Table of density and volume per atom for crystals of space group P-4m2

For 8 crystals of space group P-4m2 we computed the density and volume per atom at the CHGNet 0.3.0 level in the chgnet package. The results are given in the following table. The mean atomic mass needs no calculation of this kind, since the formula fixes it.

<table>
<tr><th>crystal</th><th>mean atomic mass (u)</th><th>density (g/cm³)</th><th>volume per atom (Å³)</th></tr>
<tr><td>Li2FeCoP2</td><td>31.8</td><td>4.1</td><td>12.88</td></tr>
<tr><td>Zn2SeS</td><td>60.4</td><td>4.6</td><td>21.79</td></tr>
<tr><td>Cd2SeS</td><td>84.0</td><td>5.0</td><td>27.96</td></tr>
<tr><td>Hg2SeS</td><td>128.1</td><td>7.4</td><td>28.66</td></tr>
<tr><td>TaVO4</td><td>49.3</td><td>7.8</td><td>10.51</td></tr>
<tr><td>YTaO4</td><td>55.6</td><td>7.9</td><td>11.70</td></tr>
<tr><td>Hf3TiO8</td><td>59.3</td><td>8.9</td><td>11.06</td></tr>
<tr><td>Fe2Co3Pt3</td><td>109.2</td><td>13.9</td><td>13.01</td></tr>
</table>

The largest volume per atom in the table belongs to Hg2SeS (28.66 Å³), and the smallest to TaVO4 (10.51 Å³). On the whole, the mean atomic mass goes up with the volume per atom: where the volume per atom is larger, the mean atomic mass is mostly higher too. The trend does not hold for Li2FeCoP2 and Hf3TiO8. The volume per atom is 12.88 Å³ for Li2FeCoP2 and 11.06 Å³ for Hf3TiO8, while the mean atomic mass is 31.8 u for Li2FeCoP2, which is lower than the 59.3 u of Hf3TiO8. On average, the volume per atom is 26.14 Å³ for the 3 crystals that contain sulfur and 11.83 Å³ for all others.